### Computed formation energy, mean nearest-neighbour distance, Poisson's ratio and Young's modulus of crystals of space group P4/mmm

In SevenNet, we ran SevenNet-l3i5 calculations on 8 crystals of space group P4/mmm. The table holds the resulting formation energy, mean nearest-neighbour distance, Poisson's ratio and Young's modulus.

| crystal | formation energy (eV/atom) | mean nearest-neighbour distance (Å) | Poisson's ratio | Young's modulus (GPa) |
|---|---|---|---|---|
| NaEuCd2 | -0.185 | 3.38 | 0.27 | 20.79 |
| NaEuZn2 | -0.064 | 3.20 | 0.28 | 26.09 |
| Sr6GaBiO2 | -1.442 | 2.80 | 0.24 | 44.13 |
| CaCuSe2 | -0.893 | 2.61 | 0.37 | 37.16 |
| Fe2CoPt | -0.193 | 2.60 | 0.36 | 195.70 |
| TaCo2Cu | -0.166 | 2.55 | 0.36 | 184.99 |
| AlNi2Cu | -0.407 | 2.49 | 0.35 | 153.98 |
| MnFe6Co | -0.045 | 2.46 | 0.29 | 156.46 |

The highest formation energy in the table belongs to MnFe6Co and the lowest formation energy to Sr6GaBiO2. The formation energy does not follow the mean nearest-neighbour distance in any clear way here. Among the crystals in the table, 3 contain cobalt. Their mean formation energy is -0.135 eV/atom, compared with -0.598 eV/atom for all others.